Using PBE as implemented in GPAW, we computed the band gap and effective electron mass of 10 crystals that contain silicon, and the table shows them side by side.

| crystal | structure | band gap (eV) | electron mass (mₑ) |
|---|---|---|---|
| Hf2PdPtSiGe | Pmm2 | 0.7 | 0.72 |
| TiSi5N8 | R-3m | 0.9 | 0.65 |
| Zr2SiGeO8 | Cmmm | 1.2 | 0.42 |
| HfSi5N8 | R-3m | 1.9 | 0.45 |
| Mg4SiSnO8 | F-43m | 3.0 | 0.33 |
| TaInSi2O8 | I-4m2 | 3.6 | 1.48 |
| RbAlSiO4 | P6_3 | 4.6 | 0.46 |
| ScAlSi2O7 | C2 | 4.6 | 1.85 |
| ZrSiO4 | Imm2 | 4.9 | 0.68 |
| ZrSi2O6 | C2 | 5.2 | 0.65 |

At the top stands ScAlSi2O7, whose effective electron mass of 1.85 mₑ is the largest in the table. At the other end lies Mg4SiSnO8, at 0.33 mₑ. No clear link between effective electron mass and band gap emerges from these rows.